This entry records Young's modulus and transverse speed of sound for 12 crystals that contain lead. None of the values are measured: each comes from a SevenNet-l3i5 calculation in SevenNet.

```
crystal	Young's modulus (GPa)	transverse speed of sound (km/s)
PbSe (rock salt)	55.59	1.6
Al3GaPb2O8 (P1)	86.43	2.5
TiPbSeO2 (P4/mmm)	130.14	2.6
HfPbO3 (cubic perovskite)	211.58	2.9
Ge3Pb (P-4m2)	37.74	1.5
BaSn2PbO6 (Amm2)	178.63	3.0
Ba2ZrPbO6 (P4/mmm)	182.49	3.2
SrZr2PbO6 (Pmm2)	134.61	2.9
La2ZrPbO6 (R-3)	99.42	2.4
SiGePb2O8 (Cmm2)	163.53	2.9
CdAg2Pb (Pmm2)	15.37	0.7
Mg3Pb3Se2S4 (Cm)	62.37	2.1
```

Young's modulus runs from 15.37 GPa for CdAg2Pb up to 211.58 GPa for HfPbO3. On the whole, crystals with a higher transverse speed of sound also have a higher Young's modulus. The tendency is not without exceptions. BaSn2PbO6 goes against this: its transverse speed of sound is higher than that of HfPbO3 (3.0 km/s against 2.9 km/s), yet its Young's modulus is lower (178.63 GPa against 211.58 GPa). Splitting the table, the 8 crystals that contain oxygen average 148.35 GPa in Young's modulus, and the rest average 42.77 GPa.